### A table of sheets that contain selenium and their density of states near the Fermi level and energy above the bulk

The table below lists the density of states near the Fermi level and energy above the bulk of 6 sheets that contain selenium. All values were calculated with PBE+D3(BJ) in VASP.

| crystal | form | DOS within 0.2 eV of the Fermi level (states/eV per atom) | energy above the bulk (J/m²) |
|---|---|---|---|
| TiPd2Te4Se2 | 2 layers | 0.541 | 0.795 |
| HgSiSeC | 3 layers | 0.355 | 0.439 |
| HfNbSe4 | single layer | 0.434 | 0.538 |
| TaMoSe4 | 4 layers | 0.558 | 0.651 |
| HfTaSe3S | 2 layers | 0.345 | 0.532 |
| Hf3TaSe8 | single layer | 0.297 | 0.475 |

The density of states near the Fermi level runs from 0.297 states/eV per atom for Hf3TaSe8 up to 0.558 states/eV per atom for TaMoSe4. As a general tendency, the energy above the bulk is higher where the density of states near the Fermi level is higher. HgSiSeC and HfTaSe3S go against this. With 0.355 states/eV per atom, HgSiSeC has the higher density of states near the Fermi level (for HfTaSe3S it is 0.345 states/eV per atom), but the energy above the bulk of HgSiSeC, 0.439 J/m², is lower than that of HfTaSe3S, 0.532 J/m². Averaged over the 3 crystals that contain hafnium, the density of states near the Fermi level is 0.359 states/eV per atom. Over all the others, it is 0.485 states/eV per atom.